Calculations with MACE-MPA-0+D3(BJ) in MACE gave the substitution energy and distance to the site's neighbours of 12 zinc-doped crystals, which are listed here.

| crystal | crystal structure | defect | substitution energy (eV) | mean distance to neighbours (Å) |
|---|---|---|---|---|
| Mg4GeSnO8 | P3m1 | Zn-doped, cell of 28 atoms | 3.10 | 2.23 |
| ZrO2 | P2_1/c | Zn-doped, cell of 24 atoms | 9.74 | 2.24 |
| GaInSeS | R3m | Zn-doped, cell of 28 atoms | 0.02 | 2.41 |
| Al4Se3S | P3m1 | Zn-doped, cell of 32 atoms | 0.73 | 2.43 |
| InP | I-4m2 | Zn-doped, +2% biaxial strain in the (001) plane, cell of 32 atoms | 0.02 | 2.43 |
| GaSe | P6_3/mmc | Zn-doped, −0.8% biaxial strain in the (0001) plane, cell of 32 atoms | 0.60 | 2.45 |
| GaAlAs2 | P3m1 | Zn-doped, cell of 36 atoms | 0.79 | 2.45 |
| GaIn3Se2S2 | P3m1 | Zn-doped, −3% biaxial strain in the (0001) plane, cell of 32 atoms | 0.72 | 2.50 |
| GaInSe2 | P-3m1 | Zn-doped, −1.2% biaxial strain in the (0001) plane, cell of 32 atoms | 0.59 | 2.53 |
| HfS2 | CdI2 type | Zn-doped, cell of 27 atoms | 4.93 | 2.55 |
| BiSbTe3 | R3m | Zn-doped, cell of 35 atoms | 0.12 | 2.94 |
| ScSbTe3 | – | Zn-doped, sheet, cell of 20 atoms | 2.45 | 3.21 |

Within this set, the distance to the site's neighbours does not follow the substitution energy in any clear way. Of the crystals listed, Zn-doped ScSbTe3 has the largest distance to the site's neighbours (3.21 Å) and Zn-doped Mg4GeSnO8 the smallest distance to the site's neighbours (2.23 Å).

Defect energies are for neutral defects, with atoms exchanged with the pure elements.